Mean nearest-neighbour distance and formation energy for a set of crystals that contain fluorine

The values below are calculated, not measured. They give the mean nearest-neighbour distance and formation energy of 14 crystals that contain fluorine, from PET-MAD-S 1.6 runs in UPET 0.3.1.

```
crystal     structure  mean nearest-neighbour distance (Å)  formation energy (eV/atom)
AgHF2            R-3m                               1.4654                      -1.402
Ba4ClF7            Pm                               2.6233                      -3.981
BiTeF          P6_3mc                               2.6966                      -1.226
VTlF8            Amm2                               1.9020                      -2.537
LuVN2F2         P-4m2                               1.9949                      -2.087
SnF2       P2_12_12_1                               2.0919                      -2.408
Cs2HfF6         P-3m1                               2.2492                      -3.737
BaAlS2F        P4/mmm                               2.4063                      -2.351
Cd2SnF6          Cmmm                               2.3674                      -2.441
SnSbF           P-6m2                               2.7893                      -0.726
NbAsF            Cmmm                               2.3025                      -1.251
Cs2HgBiF6       Fm-3m                               2.5139                      -2.430
CaMgBiF        P4/nmm                               2.6615                      -1.945
Au4AsF          P-43m                               2.2274                       0.011
```

Knowing the mean nearest-neighbour distance of a crystal here does not tell us much about its formation energy. Cs2HfF6 and Au4AsF are close in mean nearest-neighbour distance, with 2.2492 Å and 2.2274 Å. In formation energy they are far apart, at -3.737 eV/atom and 0.011 eV/atom. Of all crystals here, SnSbF has the largest mean nearest-neighbour distance. Its value is 2.7893 Å. The smallest mean nearest-neighbour distance belongs to AgHF2, with 1.4654 Å.